# Calculated density of states near the Fermi level, distance to the site's neighbours and change in volume per atom of point defects in crystals that contain nitrogen

The table below lists the density of states near the Fermi level, distance to the site's neighbours and change in volume per atom of 12 point defects in crystals that contain nitrogen, which we calculate with PBE in VASP.

\begin{tabular}{lrrrrr}
\hline
crystal & crystal structure & defect & DOS within 0.4 eV of the Fermi level (states/eV per atom) & mean distance to neighbours (Å) & change in volume (\%) \\
\hline
Zr2HfN3 & P-3m1 & 25\% Nb & 0.29 & 2.243 & -2.12 \\
ZrHfN2 & P3m1 & 8.33\% Ta & 0.27 & 2.239 & -0.58 \\
TiN & I4/mmm & Mo-doped, +2.25\% biaxial strain in the (001) plane, cell of 32 atoms & 0.46 & 2.192 & 0.19 \\
Zr3HfN4 & P-6m2 & C-doped, cell of 32 atoms & 0.27 & 2.285 & 0.47 \\
LaNiBN & P4/nmm & 12.5\% F & 0.45 & 2.403 & 1.16 \\
Ta3CN2 & Amm2 & 5.56\% Bi & 0.29 & 2.350 & 1.76 \\
Ti4VCN4 & R3m & 25\% O & 0.51 & 2.224 & 2.15 \\
Zr2HfCN2 & P3m1 & 12.5\% P & 0.29 & 2.463 & 4.20 \\
TiMo3CN3 & P3m1 & 25\% F & 0.48 & 2.458 & 4.66 \\
HfTi2CN2 & P3m1 & 12.5\% P & 0.34 & 2.399 & 4.80 \\
HfTi4CN4 & R3m & 8.33\% Se & 0.40 & 2.478 & 5.41 \\
WMoN2 & P3m1 & 25\% In & 0.29 & 2.688 & 6.76 \\
\hline
\end{tabular}

WMoN2 with 25% In has the largest distance to the site's neighbours in the table, 2.688 Å, and Mo-doped TiN has the smallest, 2.192 Å. The table shows a general tendency for the distance to the site's neighbours to increase along with the change in volume per atom, although not in every case. Compared with C-doped Zr3HfN4, Ti4VCN4 with 25% O has a larger change in volume per atom, 2.15 % against 0.47 %, but a distance to the site's neighbours that is smaller, 2.224 Å against 2.285 Å.